**Crystals of space group Pmmm that contain copper: minimum optical phonon frequency and Young's modulus**

For 11 crystals of space group Pmmm that contain copper, we calculated the minimum optical phonon frequency and Young's modulus. The calculations used PET-OMat-S and were carried out in UPET.

| crystal | min. optical phonon at Γ (cm⁻¹) | Young's modulus (GPa) |
|---|---|---|
| Cu3Ru | 87.11 | 146 |
| Mn6CuPt5 | 47.58 | 143 |
| Al4NiCu2Ir | 76.66 | 138 |
| CuRh3 | 123.95 | 257 |
| Ce4Cu2AgAu | −27.96 | 79 |
| Ce4CdCu2Au | 28.69 | 83 |
| CoCu7 | 59.19 | 144 |
| Al4CoNi2Cu | 109.52 | 175 |
| TaCoCuIr | 115.03 | 282 |
| GaCu2Ag3Pd2 | 71.49 | 97 |
| Ta2AlCu | 66.77 | 148 |

At the top of the minimum optical phonon frequency scale sits CuRh3, with 123.95 cm⁻¹. At the bottom sits Ce4Cu2AgAu, with −27.96 cm⁻¹. Look down the table, and a pattern appears. A higher minimum optical phonon frequency generally goes with a higher Young's modulus. Al4NiCu2Ir and CoCu7 break the pattern. The minimum optical phonon frequency of Al4NiCu2Ir, 76.66 cm⁻¹, is higher than the 59.19 cm⁻¹ of CoCu7. Even so, its Young's modulus is lower: 138 GPa against 144 GPa. GaCu2Ag3Pd2 and Mn6CuPt5 also go against the trend. GaCu2Ag3Pd2 has the higher minimum optical phonon frequency, at 71.49 cm⁻¹ against 47.58 cm⁻¹. Yet its Young's modulus of 97 GPa is lower than the 143 GPa of Mn6CuPt5. In the table, a negative frequency stands for an imaginary one. An imaginary frequency means the structure is not stable in this form.